**Computed gap between filled and empty levels, outward shift of the neighbours and defect formation energy of selected point defects in crystals that contain magnesium**

The table below lists the gap between filled and empty levels, outward shift of the neighbours and defect formation energy of 7 point defects in crystals that contain magnesium. All values were calculated with PBEsol in the unnamed code.

| crystal | crystal structure | defect | gap between filled and empty levels (eV) | mean outward shift of neighbours (Å) | defect formation energy (eV) |
|---|---|---|---|---|---|
| MgCdTe2 | R3m | Mg-on-Cd antisite, cell of 28 atoms | 1.43 | −0.02 | −0.889 |
| MgSiO3 | R3c | Mg vacancy, cell of 39 atoms | 0.00 | 0.09 | 8.264 |
| MgZnSiO4 | Imma | Zn vacancy, cell of 27 atoms | 0.00 | 0.09 | 4.821 |
| MgZn7O8 | Amm2 | Mg-on-Zn antisite (site 3 of 4), cell of 32 atoms | 1.00 | 0.00 | −2.368 |
| MgZnO2 | P3m1 | Mg vacancy, +2% biaxial strain in the (0001) plane, cell of 35 atoms | 0.00 | 0.27 | 8.450 |
| MgZnCdTe3 | P3m1 | Zn-on-Mg antisite (site 2 of 2), cell of 48 atoms | 0.97 | −0.12 | 0.911 |
| Mg3Zn2O5 | R-3m | Mg-on-Zn antisite, cell of 40 atoms | 2.55 | −0.02 | −2.857 |

Looking down the table, one sees that the defect formation energy mostly runs opposite to the gap between filled and empty levels: crystals with a larger gap between filled and empty levels usually have a lower defect formation energy. A comparison of the Mg-on-Cd antisite in MgCdTe2 with the Mg-on-Zn antisite in MgZn7O8 runs against this tendency: the Mg-on-Cd antisite in MgCdTe2 has a larger gap between filled and empty levels (1.43 eV against 1.00 eV), and yet its defect formation energy, −0.889 eV, is higher than the −2.368 eV of the Mg-on-Zn antisite in MgZn7O8. Defect energies are for neutral defects, with atoms exchanged with the pure elements.